## Effective electron mass and effective hole mass for a set of crystals that contain zinc

Listed here are the effective electron mass and effective hole mass of 6 crystals that contain zinc, as obtained from optB88-vdW calculations run in CP2K 2026.2. All structures come from a preceding relaxation carried out with PBE. Mind that the mean atomic mass is not calculated here. It is fixed by the chemical formula.

| crystal | structure | electron mass (mₑ) | mean atomic mass (u) | hole mass (mₑ) |
|---|---|---|---|---|
| Mg3ZnSi4N8 | P1 | 0.3 | 22.7 | 1.194 |
| MgZn3Si4N8 | P1 | 0.3 | 27.8 | 1.134 |
| MgZn5O6 | P31m | 0.2 | 37.3 | 0.570 |
| LuZnAlC2 | P-4m2 | 0.4 | 58.3 | 0.567 |
| Zn4Cd4SeS7 | P3m1 | 0.1 | 63.4 | 0.401 |
| ZnCdTe2 | P3m1 | 0.1 | 108.2 | 0.198 |

Sorted by mean atomic mass, the crystals stand in exactly the reverse order of their sorting by effective hole mass, with no exception. Averaged over the 3 crystals that contain magnesium, the effective hole mass is 0.966 mₑ. The remaining crystals give a mean of 0.389 mₑ. Of the crystals in the table, Mg3ZnSi4N8 has the largest effective hole mass (1.194 mₑ) and ZnCdTe2 the smallest (0.198 mₑ).